# Longitudinal speed of sound and basal-plane phonon-limited resistivity at 300 K of crystals of space group P3m1 that contain nitrogen

This covers 9 crystals of space group P3m1 that contain nitrogen. For each one the table gives longitudinal speed of sound and basal-plane phonon-limited resistivity at 300 K, calculated with PBEsol in the unnamed plane-wave code.

```
crystal     longitudinal speed of sound (km/s)  basal-plane phonon-limited resistivity at 300 K (μΩ cm)
ZrTaCN                                    6.90                                                     25.8
Hf2TiCN2                                  6.74                                                     15.5
Nb2W2CN3                                  7.53                                                     10.6
Ta3MoN2                                   5.56                                                     35.4
VW3CN3                                    6.94                                                     39.7
Ta3NbN2                                   5.68                                                     16.7
Ti3TaAl2N2                                7.29                                                     18.3
Ta2VCN2                                   7.08                                                     16.6
TaMo2CN2                                  7.68                                                     27.3
```

Of all these crystals, TaMo2CN2 has the highest longitudinal speed of sound and Ta3MoN2 the lowest. The values are 7.68 km/s and 5.56 km/s. I see no clear link between basal-plane phonon-limited resistivity at 300 K and longitudinal speed of sound in this table.

I split the table. The 6 crystals that contain carbon average 7.15 km/s in longitudinal speed of sound. The remaining ones average 6.18 km/s. A similar basal-plane phonon-limited resistivity at 300 K doesn't mean a similar longitudinal speed of sound. Ta3NbN2 has 16.7 μΩ cm and Ta2VCN2 has 16.6 μΩ cm, yet their longitudinal speeds of sound are 5.68 km/s and 7.08 km/s. Not all of these crystals may be possible to make. The calculations do not show that, and some exist only on paper.